### Crystals of space group I-42d: mean nearest-neighbour distance and maximum zone-centre phonon frequency without LO shift

For 10 crystals of space group I-42d, mean nearest-neighbour distance and maximum zone-centre phonon frequency without LO shift were calculated with r2SCAN+D3(BJ), using the unnamed code.

\begin{tabular}{lrr}
\hline
crystal & mean nearest-neighbour distance (Å) & max. phonon at Γ, no LO shift (cm⁻¹) \\
\hline
GaCuSe2 & 2.3999 & 251.43 \\
GeSe2 & 2.3661 & 296.85 \\
AgGaS2 & 2.3423 & 367.93 \\
ZnGeP2 & 2.3292 & 401.53 \\
AlCuS2 & 2.2639 & 451.79 \\
SiSe2 & 2.2833 & 452.39 \\
SiS2 & 2.1331 & 552.84 \\
CuBSe2 & 2.1517 & 587.95 \\
CuPN2 & 1.7532 & 1027.51 \\
SiO2 & 1.6124 & 1120.75 \\
\hline
\end{tabular}

The mean nearest-neighbour distance and the maximum zone-centre phonon frequency without LO shift tend to move in opposite directions: a larger mean nearest-neighbour distance mostly comes with a lower maximum zone-centre phonon frequency without LO shift. The trend fails for SiSe2 against AlCuS2. Mean nearest-neighbour distance: 2.2833 Å and 2.2639 Å. Maximum zone-centre phonon frequency without LO shift: 452.39 cm⁻¹ and 451.79 cm⁻¹. So SiSe2 has the larger mean nearest-neighbour distance, yet its maximum zone-centre phonon frequency without LO shift is higher. The mean nearest-neighbour distance is largest for GaCuSe2, at 2.3999 Å, and smallest for SiO2, at 1.6124 Å.